# Calculated density of states near the Fermi level and mean nearest-neighbour distance for crystals that contain titanium

This page collects the calculated density of states near the Fermi level and mean nearest-neighbour distance of 12 crystals that contain titanium, obtained with PBEsol in VASP.

```
crystal,structure,DOS within 0.2 eV of the Fermi level (states/eV per atom),mean nearest-neighbour distance (Å)
HfTiN2,P4/nmm,0.379,2.102
CaZrTi2O6,Fm-3m,0.526,2.069
TiAlN2,Pmmn,0.261,2.026
Hf2Ti2VN5,C2/m,0.394,2.078
ScTiInC,P-6m2,0.622,2.396
ZrTi2NiSi4,Pm,0.579,2.415
TiTaAl3Co,Amm2,0.738,2.666
HfTi3CN,Amm2,0.566,2.107
TiNbCl6,Fm-3m,0.607,2.371
Hf3Ti2N5,I4/mmm,0.376,2.171
LiTiRh2,Heusler,0.549,2.572
TiTaN,P31m,0.429,2.098
```

TiTaAl3Co tops the table in density of states near the Fermi level with 0.738 states/eV per atom, while TiAlN2 is at the bottom with 0.261 states/eV per atom. Where the mean nearest-neighbour distance is larger, the density of states near the Fermi level is usually higher too. Hf3Ti2N5 goes against this: its mean nearest-neighbour distance is larger than that of CaZrTi2O6 (2.171 Å against 2.069 Å), yet its density of states near the Fermi level is lower (0.376 states/eV per atom against 0.526 states/eV per atom).